**Results for crystals with the fcc structure: density, elastic constant C11 and Young's modulus**

With RPBE in GPAW, the density, elastic constant C11 and Young's modulus were calculated for 8 crystals with the fcc structure, and the table collects the results.

| crystal | density (g/cm³) | C11 (GPa) | Young's modulus (GPa) |
|---|---|---|---|
| Ru | 11.99 | 451.36 | 450 |
| Ti | 4.46 | 128.47 | 100 |
| Al | 2.67 | 111.74 | 83 |
| Cu | 8.43 | 152.74 | 121 |
| Pt | 20.40 | 280.68 | 142 |
| Ag | 9.62 | 91.28 | 64 |
| Ir | 21.83 | 563.36 | 531 |
| Ni | 8.76 | 256.77 | 232 |

As a tendency, crystals whose density is higher also have a higher elastic constant C11. An exception is Ag: its density is higher than that of Ti (9.62 g/cm³ against 4.46 g/cm³), yet its elastic constant C11 is lower (91.28 GPa against 128.47 GPa). The density of Ir, 21.83 g/cm³, is the highest in the table, and that of Al, 2.67 g/cm³, is the lowest.